Listed below are the distance to the site's neighbours and change in volume per atom of 14 point defects in crystals that contain magnesium, as obtained from calculations at the PET-OMat-S level with UPET.

```
crystal     crystal structure                      defect  mean distance to neighbours (Å)  change in volume (%)
MgZnO2                 Pmn2_1  Cu-doped, cell of 32 atoms                             2.01                 -0.21
Mg3ZnO4                  Cmmm  Ga-doped, cell of 32 atoms                             2.19                  1.84
MgGeN2                 Pna2_1                     12.5% C                             2.05                  2.23
Mg2In                   P-62m                    16.7% Au                             3.07                 -2.97
MgZn2O3                Cmc2_1                     8.33% N                             1.99                  0.23
Mg4TeSe3                P-43m  Bi-doped, cell of 32 atoms                             2.84                  2.41
MgPd3                  I4/mmm                    8.33% Cd                             2.84                  1.98
Mg2Au3                  P-3m1                    8.33% Pb                             3.15                  1.40
MgZnTe2                 P-4m2  As-doped, cell of 32 atoms                             2.50                 -1.22
MgZnCdO3                 P3m1  Mn-doped, cell of 24 atoms                             2.22                  1.03
MgZnCd2Te4                I-4                      25% Bi                             2.86                  1.44
Mg2Cd3Se4S               Imm2  Cl-doped, cell of 30 atoms                             2.83                  0.90
MgZnCd3Te5                R3m  Bi-doped, cell of 30 atoms                             2.83                  0.76
Mg2TeS                     Cm                      25% Bi                             2.83                  0.32
```

For the crystals listed, change in volume per atom and distance to the site's neighbours appear to be unrelated, at least in any clear way. The distance to the site's neighbours ranges from 1.99 Å for MgZn2O3 with 8.33% N to 3.15 Å for Mg2Au3 with 8.33% Pb.